Listed here are 13 crystals of space group Pmm2 with their minimum optical phonon frequency and bulk modulus. The values were calculated with PET-MAD-S 1.6, using UPET.

| crystal | min. optical phonon at Γ (cm⁻¹) | bulk modulus (GPa) |
|---|---|---|
| MgCdHg2Se4 | 21 | 46.8 |
| AlGa7Sb8 | 45 | 49.0 |
| TlCuSeS | 45 | 62.4 |
| AlGa5As4P2 | 56 | 68.3 |
| GaCuSeS | 74 | 72.2 |
| Ag6SnBi | 45 | 83.6 |
| AlAg6Bi | 44 | 84.5 |
| CuAg5Sb2 | 33 | 87.5 |
| GaIn3As2N2 | 49 | 89.8 |
| Al2CuAg | 83 | 98.6 |
| AlIn3SbN3 | 75 | 102.4 |
| Ga2In2AsN3 | 88 | 121.9 |
| VWC2 | 227 | 275.7 |

At one end of the range stands VWC2, with a bulk modulus of 275.7 GPa. At the other stands MgCdHg2Se4, with 46.8 GPa. On the whole, the minimum optical phonon frequency is higher where the bulk modulus is higher. One exception is CuAg5Sb2: its bulk modulus of 87.5 GPa is higher than the 68.3 GPa of AlGa5As4P2, but its minimum optical phonon frequency, 33 cm⁻¹, is lower than that of AlGa5As4P2, 56 cm⁻¹.